I ran PBEsol calculations in VASP for 7 crystals of the CsCl type that contain silver and collected their lattice parameter a and Fermi velocity in the table below. Mean atomic mass is fixed by the formula, so it is not a result of these calculations.

```json
[
  {"crystal": "GaAg", "mean atomic mass (u)": 89, "a (Å)": 3.236, "mean Fermi velocity (×10⁵ m/s)": 11.57},
  {"crystal": "YAg", "mean atomic mass (u)": 98, "a (Å)": 3.581, "mean Fermi velocity (×10⁵ m/s)": 5.46},
  {"crystal": "AgRu", "mean atomic mass (u)": 104, "a (Å)": 3.102, "mean Fermi velocity (×10⁵ m/s)": 3.74},
  {"crystal": "AgPt", "mean atomic mass (u)": 151, "a (Å)": 3.159, "mean Fermi velocity (×10⁵ m/s)": 3.61},
  {"crystal": "CoAg", "mean atomic mass (u)": 83, "a (Å)": 3.008, "mean Fermi velocity (×10⁵ m/s)": 3.03},
  {"crystal": "TiAg", "mean atomic mass (u)": 78, "a (Å)": 3.231, "mean Fermi velocity (×10⁵ m/s)": 2.85},
  {"crystal": "NiAg", "mean atomic mass (u)": 83, "a (Å)": 2.996, "mean Fermi velocity (×10⁵ m/s)": 2.32}
]
```

No crystal in the table exceeds GaAg in Fermi velocity (11.57 ×10⁵ m/s), and none falls below NiAg (2.32 ×10⁵ m/s). I see a tendency for the Fermi velocity to follow the lattice parameter a: where the lattice parameter a is larger, the Fermi velocity is mostly higher too. I find that TiAg and AgRu break the tendency. TiAg has the larger lattice parameter a (3.231 Å to 3.102 Å), while its Fermi velocity, 2.85 ×10⁵ m/s, is lower than that of AgRu, 3.74 ×10⁵ m/s. I compared GaAg and TiAg: the lattice parameter a is 3.236 Å for GaAg and 3.231 Å for TiAg, nearly equal, while the Fermi velocity is 11.57 ×10⁵ m/s for GaAg and 2.85 ×10⁵ m/s for TiAg.